18 point defects in crystals that contain nickel, change in volume per atom, maximum atomic spin moment and density of states near the Fermi level. All values calculated with PBEsol in GPAW.

```
crystal      crystal structure                      defect  change in volume (%)  max. spin moment of an atom (μB)  DOS within 0.4 eV of the Fermi level (states/eV per atom)
Co3NiSi4                P4/mmm  Zn-doped, cell of 32 atoms                 1.762                              0.00                                                        0.7
AlNi                      R-3m                      25% Co                -0.472                              0.44                                                        0.6
Ni3Pd               Cu3Au type                    16.7% Au                 8.014                              0.80                                                        1.5
Co3Ni4Pt                P4/mmm                      25% Cu                 1.140                              1.75                                                        1.2
CoNiPd                   P-3m1                      25% Zn                 1.486                              1.85                                                        1.2
CoNiPt                    P3m1                      25% Cu                 0.574                              1.85                                                        1.1
MnAl4Ni3                P4/mmm                      25% Ge                 1.167                              1.97                                                        0.5
YNi5                    P6/mmm                      10% Fe                 1.061                              2.47                                                        1.1
Cr2NiO4                 spinel  Au-doped, cell of 28 atoms                 3.527                              2.55                                                        0.5
Fe5Ni3Pt2               P4/mmm                      20% Ru                 1.538                              2.69                                                        1.0
Fe5Co2Ni2Pt               P4mm                      20% Au                 5.199                              2.76                                                        0.9
Fe5Co2NiPt2             P4/mmm                      20% Ag                 4.084                              2.79                                                        0.8
Fe3Co4Ni5                 Pmm2                      25% Au                 5.590                              2.86                                                        0.8
Fe3Co2Ni7                 Pmm2                    14.3% Pt                 4.189                              2.86                                                        0.8
FeCoNiPd                  Pmmm                      25% Ag                 2.861                              2.87                                                        1.0
Fe3Ni5Pt4                 Pmmm                      25% Zn                -1.703                              2.98                                                        0.9
MnFe2Ni9                P4/mmm                    11.1% Co                -0.042                              3.02                                                        0.9
NiCu3               Cu3Au type                    16.7% Mn                 2.132                              3.38                                                        0.4
```

For these crystals, maximum atomic spin moment and change in volume per atom are not related in any evident way. Change in volume per atom ranges from -1.703 % for Fe3Ni5Pt4 with 25% Zn to 8.014 % for Ni3Pd with 16.7% Au. Of the crystals listed, 3 contain palladium. Their mean change in volume per atom is 4.120 %, against 1.983 % for the others.